### Mean nearest-neighbour distance and surface energy in a set of films that contain carbon

This table covers mean nearest-neighbour distance and surface energy for 16 films that contain carbon. The numbers come from calculations. They were run in MACE with MACE-MPA-0.

| crystal | crystal structure | film | mean nearest-neighbour distance (Å) | surface energy (J/m²) |
|---|---|---|---|---|
| ZnSnTeC(11-20) | R3m | 7.6 Å | 2.2031 | 0.3 |
| Ga2CO(11-20) | P3m1 | 6.7 Å | 1.9265 | 0.8 |
| Si5Ge4C(100) | Imm2 | 7.5 Å | 2.1929 | 0.8 |
| Si3C(11-20) | R3m | 6.7 Å | 1.9926 | 1.0 |
| Si2GeC(100) | Pmn2_1 | 5.0 Å | 2.0014 | 1.0 |
| TaC(001) | rock salt | 11.2 Å | 2.1821 | 1.9 |
| YNi2B2C(100) | I4/mmm | 3.5 Å | 1.8196 | 1.9 |
| VMnC(100) | I-4m2 | 5.9 Å | 1.9648 | 2.1 |
| Nb2WCN2(11-20) | P3m1 | 7.4 Å | 2.1048 | 2.3 |
| TaVC2(10-10) | R-3m | 3.5 Å | 2.0557 | 2.6 |
| TiCrC2(11-20) | R-3m | 8.8 Å | 1.9924 | 2.7 |
| ZrHfCN(11-20) | R3m | 6.5 Å | 2.1411 | 2.8 |
| Zr2CN(11-20) | R-3m | 4.9 Å | 2.2580 | 3.0 |
| Ta2C(11-20) | CdI2 type | 6.2 Å | 2.1172 | 3.0 |
| Hf2TiWC4(010) | C2/m | 4.8 Å | 2.1305 | 3.0 |
| WMo4C5(010) | Amm2 | 7.2 Å | 2.1285 | 3.3 |

Sort the crystals by mean nearest-neighbour distance. The surface energy then shows no clear order. Zr2CN(11-20) has the largest mean nearest-neighbour distance in the table, at 2.2580 Å. YNi2B2C(100) has the smallest, at 1.8196 Å. Si3C(11-20) and TiCrC2(11-20) have nearly the same mean nearest-neighbour distance: 1.9926 Å and 1.9924 Å. Their surface energy differs clearly: 1.0 J/m² and 2.7 J/m².